Calculations with PBE in SIESTA gave maximum gap near the Fermi level and substitution energy for 14 point defects in crystals that contain magnesium. The table collects the results.

```
crystal     crystal structure                      defect  max. gap near the Fermi level (eV)  substitution energy (eV)
Mg2Zr3O8               P6_3mc  Bi-doped, cell of 26 atoms                                2.45                      8.27
MgZn2O3                Cmc2_1  Sb-doped, cell of 24 atoms                                1.45                      5.65
Mg4SiGeO8                P3m1  Sb-doped, cell of 28 atoms                                1.47                      5.44
MgZnAl4O8                  Cm  In-doped, cell of 28 atoms                                2.95                      3.13
MgTe                 wurtzite  Ga-doped, cell of 36 atoms                                1.36                      1.85
MgZnCd2Te4                I-4  Au-doped, cell of 32 atoms                                1.00                      1.75
MgZnO2                   Amm2  Ga-doped, cell of 24 atoms                                1.33                      1.31
MgZn2Cd2O5                R3m  Sb-doped, cell of 30 atoms                                0.76                      1.25
MgMn2Te3                P-3m1  Bi-doped, cell of 36 atoms                                0.41                      1.09
MgSnAs2                 I-42d  Al-doped, cell of 32 atoms                                0.57                      0.01
MgTe2                    Pa-3   I-doped, cell of 24 atoms                                0.45                     −0.09
MgZn2CdO4                P3m1   F-doped, cell of 32 atoms                                0.29                     −0.32
CaMgAsBr                 Pmm2   S-doped, cell of 32 atoms                                1.01                     −0.84
MgHgS2                  P-4m2  Al-doped, cell of 32 atoms                                1.32                     −0.88
```

At 8.27 eV, Bi-doped Mg2Zr3O8 has the highest substitution energy in the table. At the other end stands Al-doped MgHgS2, with −0.88 eV. The table shows a tendency. As the maximum gap near the Fermi level grows, the substitution energy mostly grows as well. One exception is Al-doped MgHgS2. Its maximum gap near the Fermi level of 1.32 eV exceeds the 0.41 eV of Bi-doped MgMn2Te3. Its substitution energy, −0.88 eV, is nevertheless lower than the 1.09 eV of Bi-doped MgMn2Te3. S-doped CaMgAsBr and Al-doped MgSnAs2 form another exception. S-doped CaMgAsBr has the larger maximum gap near the Fermi level of the two, at 1.01 eV against 0.57 eV. Its substitution energy, however, is lower than that of Al-doped MgSnAs2, at −0.84 eV against 0.01 eV. The 7 crystals that contain oxygen have a mean substitution energy of 3.53 eV. For the others the mean is 0.41 eV.

Defect energies are given for neutral defects. The reference for exchanged atoms is the pure elements.